In the table, calculated values of the work function and density of states near the Fermi level are given for 14 films with (111) faces. The calculations were performed with Quantum ESPRESSO 7.5 at the PBEsol level. Prior to these calculations, the structures were relaxed with PBE.

```
crystal        crystal structure                     film  work function (eV)  DOS within 0.2 eV of the Fermi level (states/eV per atom)
Ti2H3Cl(111)                   –  10 Å, Cl at the surface                 3.9                                                        0.5
Nb(111)                      bcc                   10.5 Å                 3.9                                                        1.3
Zr3Al(111)            Cu3Au type                    7.6 Å                 4.1                                                        1.8
Ti2H3F(111)                    –   10 Å, F at the surface                 4.1                                                        0.7
Al2Pd(111)          antifluorite                   13.7 Å                 4.3                                                        0.4
YB6(111)                   Pm-3m                   11.8 Å                 4.4                                                        0.1
NbRu3(111)            Cu3Au type                    4.5 Å                 4.8                                                        1.3
Ni3Si(111)            Cu3Au type                    6.1 Å                 5.0                                                        1.0
FeNi3(111)            Cu3Au type                    8.2 Å                 5.1                                                        0.9
Co(111)                      fcc                   18.3 Å                 5.1                                                        1.1
Rh(111)                      fcc                   11.1 Å                 5.3                                                        1.6
Pd(111)                      fcc                   11.4 Å                 5.4                                                        2.3
PdSe2(111)                  Pa-3                    7.2 Å                 5.5                                                        0.7
Ni2Cu3Pt(111)                  –  13 Å, Pt at the surface                 5.6                                                        1.0
```

Within this table, the work function shows no recognisable trend with the density of states near the Fermi level. The highest density of states near the Fermi level in the table is found for Pd(111) (2.3 states/eV per atom), and the lowest for YB6(111) (0.1 states/eV per atom).